# Table of Young's modulus, Poisson's ratio and volume per atom for crystals that contain copper

This table covers Young's modulus, Poisson's ratio and volume per atom for 9 crystals that contain copper. The numbers come from calculations. They were run in SevenNet with SevenNet-0.

| crystal | structure | Young's modulus (GPa) | Poisson's ratio | volume per atom (Å³) |
|---|---|---|---|---|
| NiCu2Rh2 | Immm | 151.8 | 0.37 | 12.75 |
| Co3Cu5 | P2/m | 127.2 | 0.37 | 11.51 |
| InCoCu | P3m1 | 110.0 | 0.37 | 14.94 |
| Mg4CuS5 | I4/mmm | 86.2 | 0.29 | 17.22 |
| InCuAgIr | Pmmm | 82.1 | 0.40 | 16.24 |
| Mg2Cu3O5 | Imm2 | 51.1 | 0.39 | 11.04 |
| In2CuAu | Cmmm | 38.1 | 0.41 | 21.51 |
| InCu3O2 | Pmma | 37.0 | 0.42 | 14.89 |
| Cu4SiGeTe6 | Cm | 24.1 | 0.42 | 27.07 |

A higher Young's modulus mostly goes with a lower Poisson's ratio. The link is not strict. An exception is NiCu2Rh2 compared with Mg4CuS5. Its Young's modulus is higher: 151.8 GPa versus 86.2 GPa. Its Poisson's ratio is higher: 0.37 versus 0.29.